Calculated outward shift of the neighbours, defect formation energy and maximum gap near the Fermi level for point defects in crystals that contain nitrogen

The outward shift of the neighbours, defect formation energy and maximum gap near the Fermi level shown for the following 17 point defects in crystals that contain nitrogen were obtained by calculation, with r2SCAN+rVV10 as the method and the unnamed code as the code.

```
crystal          crystal structure                                                    defect  mean outward shift of neighbours (Å)  defect formation energy (eV)  max. gap near the Fermi level (eV)
Sc3Al3GaIn4BN12                 P3                 N vacancy (site 1 of 8), cell of 23 atoms                                 0.497                          4.34                               0.763
B6PN5                         P31m                 B vacancy (next to 3 N), cell of 35 atoms                                 0.317                          3.94                               1.956
ScAlN2                      P4/mmm                              Al vacancy, cell of 63 atoms                                 0.244                          6.02                               1.124
Mg3BN3                      P4/mmm                Mg vacancy (5-fold site), cell of 55 atoms                                 0.168                          3.35                               1.099
Sc3Ga2InN6                      Cm                Ga vacancy (site 2 of 2), cell of 23 atoms                                 0.143                          6.55                               1.918
Ge2SiN4                        R3m                Ge vacancy (6-fold site), cell of 27 atoms                                 0.117                          7.13                               0.644
ScAl3Ga2N6                      Cm         Sc-on-Ga antisite (site 1 of 2), cell of 36 atoms                                 0.096                         -2.20                               3.815
Y3Sc4InN8                     Pmmm        N vacancy (next to 4 Sc and 2 Y), cell of 31 atoms                                 0.082                          4.03                               0.361
YScInN3                       I4mm  N vacancy (next to 1 In, 4 Sc and 1 Y), cell of 29 atoms                                 0.054                          3.20                               0.873
Sc2InN3                      P-3m1         In-on-Sc antisite (site 3 of 3), cell of 48 atoms                                 0.042                          4.57                               1.141
Al2GaInN4                    P-42m                              In vacancy, cell of 31 atoms                                 0.028                          5.92                               1.026
Ga3In2N5                       R3m                 N vacancy (site 5 of 5), cell of 29 atoms                                 0.019                          3.76                               0.902
Al3Ga5N8                      P3m1         Al-on-Ga antisite (site 5 of 5), cell of 48 atoms                                -0.050                         -1.95                               2.974
Zr2TiSnN4Cl4                  Fmm2                       Ti-on-Zr antisite, cell of 36 atoms                                -0.053                          0.73                               1.692
Si3N4                       P6_3/m                 N vacancy (site 2 of 2), cell of 41 atoms                                -0.083                          6.38                               2.632
BN                             R3m                               N vacancy, cell of 49 atoms                                -0.115                          8.17                               2.673
AlIn3N4                      P-43m                       Al-on-In antisite, cell of 32 atoms                                -0.212                         -2.67                               0.902
```

Knowing the outward shift of the neighbours of a crystal here says little about its maximum gap near the Fermi level. The outward shift of the neighbours is largest for the N vacancy in Sc3Al3GaIn4BN12 and smallest for the Al-on-In antisite in AlIn3N4, with values of 0.497 Å and -0.212 Å. All defects are taken as neutral. Their energies refer to atoms exchanged with the pure elements.